For 9 crystals that contain selenium we calculated the minimum optical phonon frequency and formation energy with PBE+D3(BJ) in CP2K 2026.2, and the table collects those values.

```
crystal            min. optical phonon at Γ (cm⁻¹)  formation energy (eV/atom)
Cd2TeSe (R3m)                                   27                     -0.5135
Cd6Te3SeS2 (P31m)                               23                     -0.5407
CdSe (wurtzite)                                 26                     -0.5463
Hg6SeS5 (P-4m2)                                 15                     -0.2216
Cd6SeS5 (P-4m2)                                 30                     -0.7059
Hg3SeS2 (I-4m2)                                 16                     -0.2097
Hg6Te3SeS2 (P31m)                               11                     -0.1699
SrSeS (Cc)                                      65                     -1.4648
GeSn2Se6 (C2/m)                                 46                     -0.2555
```

If you sort by formation energy, the minimum optical phonon frequency mostly goes down, so a higher formation energy tends to come with a lower minimum optical phonon frequency. Not every crystal fits, though. GeSn2Se6 has a formation energy of -0.2555 eV/atom against -0.5463 eV/atom for CdSe, but its minimum optical phonon frequency, at 46 cm⁻¹, is higher than the 26 cm⁻¹ of CdSe. Among these crystals, Hg6Te3SeS2 has the highest formation energy, -0.1699 eV/atom, while SrSeS has the lowest, -1.4648 eV/atom. The 3 crystals that contain mercury have a mean formation energy of -0.2004 eV/atom, and the rest have one of -0.6711 eV/atom.